# Calculated maximum atomic spin moment and maximum gap near the Fermi level of point defects in crystals that contain gallium

This table gathers maximum atomic spin moment and maximum gap near the Fermi level for 10 point defects in crystals that contain gallium. All of them came from PBEsol calculations run in CP2K.

| crystal | crystal structure | defect | max. spin moment of an atom (μB) | max. gap near the Fermi level (eV) |
|---|---|---|---|---|
| Ga2O3 | C2/m | 5.56% N | 0.926 | 1.20 |
| ScGaO3 | R3c | Ti-doped, cell of 40 atoms | 0.907 | 3.76 |
| AlGa2N3 | I-4m2 | Ga vacancy, cell of 29 atoms | 0.708 | 1.78 |
| AlGaIn2O6 | Cm | Cd-doped, cell of 30 atoms | 0.223 | 1.58 |
| GaPO4 | I-4 | P interstitial, cell of 31 atoms | 0.604 | 1.92 |
| GaAlP2 | R3m | P vacancy (next to 3 Al and 1 Ga), cell of 27 atoms | 0.389 | 1.04 |
| Al3Ga3As4P2 | P3m1 | Ti-doped, cell of 36 atoms | 0.960 | 0.24 |
| Al2GaN3 | Cmc2_1 | Al vacancy (site 1 of 2), cell of 47 atoms | 0.690 | 2.36 |
| Ga2HgSe4 | I-4 | Ga vacancy (site 1 of 2), cell of 34 atoms | 0.242 | 0.43 |
| ZnGa2O4 | spinel | Mn-doped, cell of 28 atoms | 4.750 | 0.61 |

Among these crystals, Ti-doped ScGaO3 had the largest maximum gap near the Fermi level, at 3.76 eV, and Ti-doped Al3Ga3As4P2 the smallest, at 0.24 eV. The maximum gaps near the Fermi level did not follow the maximum atomic spin moments in any evident way.